# Calculated densities of states near the Fermi level of crystals that contain yttrium

The following table gives densities of states near the Fermi level for 15 crystals that contain yttrium. The values were obtained with PBE, as implemented in FLEUR MaX-R8.1. The mean atomic mass is not a calculated result but follows directly from the formula.

```
crystal                   DOS within 0.2 eV of the Fermi level (states/eV per atom)  mean atomic mass (u)
Y3ScHg4 (Im-3m)                                                               1.100                 139.3
YPt2Si2 (I4/mmm)                                                              0.575                 107.0
NaYBi (I4/mmm)                                                                0.450                 107.0
Y3ScRh4 (Im-3m)                                                               0.470                  90.4
Y2AgGe2 (P4/mbm)                                                              0.511                  86.2
YScSn (I4/mmm)                                                                1.296                  84.2
YNi2Ge2 (I4/mmm)                                                              0.677                  70.3
YScGe (I4/mmm)                                                                1.245                  68.8
LaY4Mg5 (P4/mmm)                                                              1.236                  61.6
GdYAl4 (F-43m)                                                                0.565                  59.0
LaYAl4 (F-43m)                                                                0.668                  56.0
Y3Mg4Sc (Im-3m)                                                               1.289                  51.1
YSc3N (Pm-3m)                                                                 1.724                  47.6
LaYTi2O6 (P4/mmm)                                                             0.426                  42.0
YFeO3 (cubic perovskite)                                                      0.502                  38.5
```

In this set, LaYTi2O6 has the lowest density of states near the Fermi level, 0.426 states/eV per atom, and YSc3N the highest, 1.724 states/eV per atom. No clear link between the density of states near the Fermi level and the mean atomic mass is apparent in these data.